Table of crystals that contain oxygen with volume per atom, band gap and density of states near the Fermi level

We calculate volume per atom, band gap and density of states near the Fermi level for 8 crystals that contain oxygen with revTPSS, running VASP, and list the results below. Unlike the other columns, the mean atomic mass is read off the formula rather than computed.

| crystal | structure | volume per atom (Å³) | band gap (eV) | mean atomic mass (u) | DOS within 0.2 eV of the Fermi level (states/eV per atom) |
|---|---|---|---|---|---|
| SrNbO3 | cubic perovskite | 13.27 | 0.0 | 45.70 | 0.241 |
| BaTaO3 | cubic perovskite | 13.76 | 0.0 | 73.26 | 0.234 |
| Mg3TeO2 | P-3m1 | 14.45 | 0.0 | 38.75 | 0.186 |
| K2TaBiO6 | P4/mmm | 13.94 | 0.0 | 56.41 | 0.246 |
| CdCu3O4 | Pm | 12.07 | 0.0 | 45.88 | 0.694 |
| In2O | Pn-3m | 21.39 | 0.0 | 81.88 | 0.511 |
| AlGaO3 | cubic perovskite | 9.63 | 0.0 | 28.94 | 0.385 |
| BaBiO3 | C2/m | 16.69 | 0.0 | 78.86 | 0.048 |

We see a general tendency for a higher mean atomic mass to go with a larger volume per atom. Not every pair follows the pattern. For BaTaO3 and Mg3TeO2, the mean atomic masses are 73.26 u and 38.75 u, so BaTaO3 has the higher mean atomic mass, yet the volumes per atom are 13.76 Å³ and 14.45 Å³, and the volume per atom of BaTaO3 is the smaller one. Among these crystals, In2O shows the largest volume per atom (21.39 Å³), while AlGaO3 shows the smallest (9.63 Å³).